## Mean nearest-neighbour distance and effective hole mass across crystals that contain germanium

I ran r2SCAN calculations in VASP 6.6.1 on 14 crystals that contain germanium, and the table below collects their mean nearest-neighbour distance and effective hole mass.

| crystal | mean nearest-neighbour distance (Å) | hole mass (mₑ) |
|---|---|---|
| SiGeO4 (P2_1) | 1.6321 | 2.70 |
| Si3Ge3N8 (P31c) | 1.7599 | 1.40 |
| SiGeO4 (P2_1/c) | 1.7834 | 1.28 |
| Mg4Si3GeN8 (P1) | 1.8294 | 1.56 |
| Mg3ZnSi2Ge2N8 (P1) | 1.8472 | 1.53 |
| ZrSiGe2O6 (Pmm2) | 1.8503 | 0.62 |
| Si7GeC8 (Cm) | 1.8867 | 0.70 |
| HfGe3O8 (Cmmm) | 1.9108 | 1.59 |
| Tl3GeF7 (P4/mbm) | 2.1781 | 1.17 |
| Zn2Ge2As3P (C2) | 2.3859 | 0.14 |
| Ru2Ge3 (P-4c2) | 2.4132 | 0.27 |
| La3AgGeS7 (P6_3) | 2.4691 | 1.10 |
| Zr2NiPtGe2 (P-4m2) | 2.5739 | 0.46 |
| Mg8Si3Ge (Pm-3m) | 2.7427 | 0.24 |

For mean nearest-neighbour distance, the range runs from 1.6321 Å for SiGeO4 (P2_1) up to 2.7427 Å for Mg8Si3Ge. Where the effective hole mass is larger, the mean nearest-neighbour distance is usually smaller. I note an exception in HfGe3O8 and SiGeO4 (P2_1/c). The effective hole mass is 1.59 mₑ for HfGe3O8 and 1.28 mₑ for SiGeO4 (P2_1/c), and the mean nearest-neighbour distance is 1.9108 Å and 1.7834 Å, so the mean nearest-neighbour distance of HfGe3O8 is larger.